## Transverse speed of sound, volume per atom and band gap of crystals that contain indium

Table below has 7 crystals that contain indium. Columns: transverse speed of sound, volume per atom and band gap. All values calculated with LAK in VASP.

| crystal | structure | transverse speed of sound (km/s) | volume per atom (Å³) | band gap (eV) |
|---|---|---|---|---|
| Al2InAsP2 | P3m1 | 3.6 | 23.6 | 1.45 |
| ScInN2 | P4/mmm | 4.3 | 12.4 | 1.26 |
| InN | rock salt | 3.4 | 13.0 | 0.53 |
| Sc3InN4 | Pm-3m | 5.2 | 12.0 | 1.08 |
| ScIn3N4 | Pm-3m | 3.8 | 12.7 | 0.79 |
| AlInAs2 | P-4m2 | 2.9 | 26.5 | 1.35 |
| InP | wurtzite | 2.5 | 26.7 | 1.38 |

As transverse speed of sound goes up, volume per atom mostly goes down. A few rows do not fit. One case that does not fit: Al2InAsP2 against InN. The transverse speed of sound of Al2InAsP2 is higher (3.6 km/s against 3.4 km/s). Its volume per atom is larger (23.6 Å³ against 13.0 Å³). Of these crystals, 3 contain scandium. Their transverse speeds of sound average 4.4 km/s, against 3.1 km/s for the others. Transverse speed of sound runs from 2.5 km/s for InP up to 5.2 km/s for Sc3InN4.